## Point defects in crystals that contain boron: calculated defect formation energy and gap between filled and empty levels

Below are 14 point defects in crystals that contain boron. For each one, VASP calculations at the r2SCAN level give the defect formation energy and gap between filled and empty levels shown.

| crystal | crystal structure | defect | defect formation energy (eV) | gap between filled and empty levels (eV) |
|---|---|---|---|---|
| B6PN5 | R3 | P-on-B antisite (site 1 of 4), cell of 48 atoms | 7.05 | 1.626 |
| RbBe2BO3F2 | R32 | F vacancy, cell of 35 atoms | 7.03 | 1.109 |
| LuScB2O6 | R-3 | O vacancy, cell of 39 atoms | 6.90 | 2.781 |
| B6P | R-3m | P vacancy, cell of 27 atoms | 6.62 | 0.426 |
| BAs | – | As vacancy, sheet, cell of 31 atoms | 6.62 | 0.580 |
| InBF4 | Pnma | F vacancy (site 2 of 3), cell of 23 atoms | 6.06 | 1.354 |
| GaBO3 | R-3c | H interstitial, cell of 41 atoms | 3.82 | 0.000 |
| AlGaB4N6 | Pm | F interstitial, cell of 25 atoms | 2.95 | 0.000 |
| SiB3 | Imma | Si vacancy (site 2 of 2), cell of 31 atoms | 2.89 | 0.675 |
| B2AsP | P-4m2 | H interstitial, cell of 33 atoms | 2.36 | 0.168 |
| KBe2BO3F2 | R32 | O interstitial, cell of 37 atoms | 2.26 | 4.662 |
| B2O3 | P3_121 | F interstitial, cell of 46 atoms | 0.96 | 1.390 |
| B6AsP5 | Cm | As-on-P antisite (site 5 of 5), cell of 36 atoms | 0.88 | 1.343 |
| Al3BAs2P2 | P3m1 | O interstitial, cell of 33 atoms | -2.68 | 0.837 |

The F vacancy in InBF4 and the As-on-P antisite in B6AsP5 have nearly the same gap between filled and empty levels (1.354 eV and 1.343 eV) but clearly different defect formation energies: 6.06 eV and 0.88 eV. The gap between filled and empty levels and the defect formation energy show no clear relation in this table. If you average the gap between filled and empty levels over the 3 crystals that contain fluorine, you get 2.375 eV. For the remaining crystals you get 0.893 eV.

For the defect energies, we use neutral defects and exchange atoms with the pure elements.